The table lists 10 crystals that contain oxygen together with their maximum atomic spin moment and formation energy. All values were calculated with r2SCAN+D3(BJ) in GPAW 26.7.0.

```
crystal            max. spin moment of an atom (μB)  formation energy (eV/atom)
CuSnH12N2O6 (P-1)                             0.660                      -0.906
MoO2 (fluorite)                               1.778                      -1.989
CuSnO3 (Pmma)                                 0.682                      -1.191
MoO2 (I4_1/amd)                               1.810                      -1.875
MoO2 (rutile)                                 1.813                      -2.016
CuPbH12N2O6 (P-1)                             0.654                      -0.781
CuGeO3 (Pmma)                                 0.696                      -1.329
CuSiH12N2O6 (P-1)                             0.655                      -1.027
CuGeH12N2O6 (P-1)                             0.658                      -0.903
VClO (Pmmn)                                   1.824                      -2.191
```

Look at the column for the formation energy. Its largest entry, -0.781 eV/atom, is that of CuPbH12N2O6. Its smallest entry, -2.191 eV/atom, is that of VClO. Compare any two crystals in the table. In most cases, the one with the larger maximum atomic spin moment has the lower formation energy. An example against the trend is CuSnH12N2O6 compared with CuSiH12N2O6. With 0.660 μB against 0.655 μB, CuSnH12N2O6 has the larger maximum atomic spin moment. Its formation energy, however, is higher: -0.906 eV/atom against -1.027 eV/atom. Consider only the 6 crystals that contain copper. Their mean formation energy comes to -1.023 eV/atom. The remaining crystals give a mean of -2.018 eV/atom. Take CuSiH12N2O6 -1.027 eV/atom, CuGeH12N2O6 -0.903 eV/atom, CuSnH12N2O6 -0.906 eV/atom, CuPbH12N2O6 -0.781 eV/atom. From one member to the next, a single element is replaced by the one below it in its group. The formation energy rises at some steps and falls at others.